### The gap between filled and empty levels and maximum atomic spin moment of point defects in crystals that contain bismuth

Calculations with PBEsol in GPAW give the gap between filled and empty levels and maximum atomic spin moment of the 9 point defects in crystals that contain bismuth listed in the table below.

| crystal | crystal structure | defect | gap between filled and empty levels (eV) | max. spin moment of an atom (μB) |
|---|---|---|---|---|
| NaBiSe2 | R3m | Se interstitial, cell of 33 atoms | 0.24 | 0.449 |
| AlBiO3 | R3c | Pb-doped, cell of 40 atoms | 0.21 | 0.209 |
| AlFe2BiO6 | R3 | Pb-doped, cell of 40 atoms | 0.17 | 3.623 |
| ScAlBi2O6 | R3 | Bi vacancy (site 2 of 2), cell of 29 atoms | 0.14 | 0.096 |
| MnBi2Te4 | – | Te-on-Bi antisite, sheet, cell of 28 atoms | 0.10 | 4.015 |
| Bi2Te3 | – | 7.14% Si, sheet | 0.06 | 0.135 |
| ScFeBi2O6 | R3 | Cd-doped, cell of 30 atoms | 0.00 | 3.885 |
| Na3Bi | Fm-3m | Ge-doped, cell of 32 atoms | 0.00 | 0.117 |
| LaFeBi2O6 | R3 | Ge-doped, cell of 30 atoms | 0.00 | 3.864 |

The maximum atomic spin moment and the gap between filled and empty levels do not appear to be related in any clear way for these crystals.